**How crystals of space group P-6m2 compare: minimum optical phonon frequency and density**

This table covers 14 crystals of space group P-6m2. Its columns show the minimum optical phonon frequency and density. Each value is the result of a calculation with PET-OMAD-S, done in UPET 0.3.1.

| crystal | min. optical phonon at Γ (cm⁻¹) | density (g/cm³) |
|---|---|---|
| Zr3RuN4 | −285 | 8.00 |
| GaCu2Si2B | −242 | 5.38 |
| ZrIn2S2N2 | −204 | 5.60 |
| HfNb3 | −88 | 10.09 |
| Mg2BrCl3 | 47 | 2.46 |
| Ga2InCuO4 | 48 | 6.69 |
| Zr4AlSn | 77 | 6.82 |
| LaYO3 | 82 | 4.43 |
| Be3In | 85 | 4.48 |
| Ta3MoN4 | 143 | 13.80 |
| NbMo2CN2 | 163 | 8.79 |
| VMoN2 | 234 | 7.96 |
| NbVN2 | 243 | 7.45 |
| V3MoN4 | 267 | 7.24 |

In this set, the minimum optical phonon frequency does not track the density. The two seem unrelated. At the top for density stands Ta3MoN4, with 13.80 g/cm³. At the bottom stands Mg2BrCl3, with 2.46 g/cm³. Look for negative numbers among the phonon frequencies. Each one stands for an imaginary frequency. Its presence means this form of the crystal is not stable.